The table below holds the density and elastic constant C12 for 16 crystals of space group P4/mmm. All values are computed with PBE in VASP.

```
crystal      density (g/cm³)  C12 (GPa)
BaHfAl2O6              7.261     166.20
CaSnSO2                4.340      66.11
TaAl                  10.265      35.44
LaIn2Sn                7.312      43.76
Zr2CuOs               10.263     120.75
Ca2TaAlO6              5.371      88.71
Ba2TaGaO6              7.554      95.00
CuSn                   7.913      59.93
Ag2ClF                 5.937      41.84
Al2RhRu                7.937     133.76
SrLi4Se2Br2            3.063      14.41
Ca2ZrHfO6              5.295     139.90
LiHgO                  8.892       9.37
Mg2ZrTiO6              3.747     154.78
AgAuO                 10.761     119.51
VRuSi2                 6.741     170.46
```

I find the highest density for AgAuO (10.761 g/cm³) and the lowest density for SrLi4Se2Br2 (3.063 g/cm³). In this table I see no clear relation between the elastic constant C12 and the density. As is usual for PBE, the volumes are slightly larger than measured and the densities correspondingly slightly lower. Whether each of these crystals can be made is not something these calculations can tell. A few exist only on paper.